## Calculated electronic permittivity, Poisson's ratio, transverse speed of sound and longitudinal speed of sound of crystals that contain zirconium

Listed below are the electronic permittivity, Poisson's ratio, transverse speed of sound and longitudinal speed of sound of 10 crystals that contain zirconium. None of the values is taken from experiment: each was calculated with PBEsol, with the unnamed code used for the runs.

| crystal | structure | electronic relative permittivity | Poisson's ratio | transverse speed of sound (km/s) | longitudinal speed of sound (km/s) |
|---|---|---|---|---|---|
| ZrO2 | I4_1/amd | 4.5 | 0.40 | 2.8 | 7.0 |
| Zr3HfO8 | C222 | 4.4 | 0.40 | 2.7 | 6.5 |
| MgZrTiO5 | Cmc2_1 | 4.5 | 0.32 | 4.0 | 7.7 |
| ZrTiCo2P2 | P-4m2 | 18.0 | 0.28 | 4.0 | 7.2 |
| ZrO2 | Pbca | 4.8 | 0.33 | 3.6 | 7.2 |
| Ba3ZrSn2O9 | P4/mmm | 4.8 | 0.24 | 3.7 | 6.4 |
| ZrO2 | P2_1/c | 5.3 | 0.29 | 3.9 | 7.2 |
| BaSrZrTiO6 | F-43m | 5.5 | 0.26 | 4.2 | 7.3 |
| ZrO2 | Pnma | 6.3 | 0.41 | 2.7 | 6.8 |
| ZrTiAl4O10 | Amm2 | 3.9 | 0.29 | 4.7 | 8.7 |

The highest electronic permittivity in the table is found for ZrTiCo2P2, at 18.0, and the lowest electronic permittivity for ZrTiAl4O10, at 3.9. The Poisson's ratio and the electronic permittivity appear to vary independently of each other in this set.

The calculations do not decide whether all the crystals can be made, and some of them have not been made at all.